**Computed values for crystals that contain zirconium: minimum optical phonon frequency, formation energy and volume per atom**

Below, 16 crystals that contain zirconium are compared by their minimum optical phonon frequency, formation energy and volume per atom, each calculated with SevenNet-l3i5 as implemented in SevenNet.

| crystal | structure | min. optical phonon at Γ (cm⁻¹) | formation energy (eV/atom) | volume per atom (Å³) |
|---|---|---|---|---|
| ZrCdF6 | R-3m | -143 | -2.6997 | 10.1 |
| ZrV3Si8 | C222 | 96 | -0.4622 | 13.7 |
| Mg2ZrHfSi2 | P-3m1 | 72 | -0.2297 | 18.2 |
| Zr2HfNbSe8 | Pmm2 | -31 | -0.9060 | 23.8 |
| ZrHf3Se8 | P-42m | -30 | -1.0652 | 24.0 |
| ZrRuPb2O6 | Amm2 | -45 | -1.6430 | 14.1 |
| Zr2Ta3NbN6 | P-6m2 | 64 | -1.3113 | 11.2 |
| Ba2ZrTiO6 | P4/mmm | -303 | -3.1483 | 14.3 |
| SrZrTi2O6 | R32 | -197 | -2.9241 | 11.9 |
| Zr2HfSiO8 | P2/m | -225 | -3.0768 | 11.8 |
| CsZr2BiO6 | P4/mmm | -166 | -2.3991 | 15.0 |
| Sr2ZrSnO6 | Amm2 | 14 | -2.7003 | 14.3 |
| BaZrNbPbO6 | F-43m | -49 | -2.5649 | 14.7 |
| Sr2ZrRuO6 | I4/m | -51 | -2.5091 | 13.5 |
| ZrSn2Pb3O9 | P4/mmm | -114 | -1.6995 | 14.3 |
| Ba2SrZr3O9 | Cmm2 | -43 | -3.2181 | 15.2 |

Broadly, crystals with a higher formation energy also tend to have a higher minimum optical phonon frequency. Not every crystal follows this pattern. Compare CsZr2BiO6 and Ba2SrZr3O9, whose formation energy values are -2.3991 eV/atom and -3.2181 eV/atom, respectively. Although the formation energy of CsZr2BiO6 is higher, its minimum optical phonon frequency (-166 cm⁻¹) is lower than that of Ba2SrZr3O9 (-43 cm⁻¹). Where the table lists a negative phonon frequency, this marks an imaginary mode, which means the structure in this form is not stable.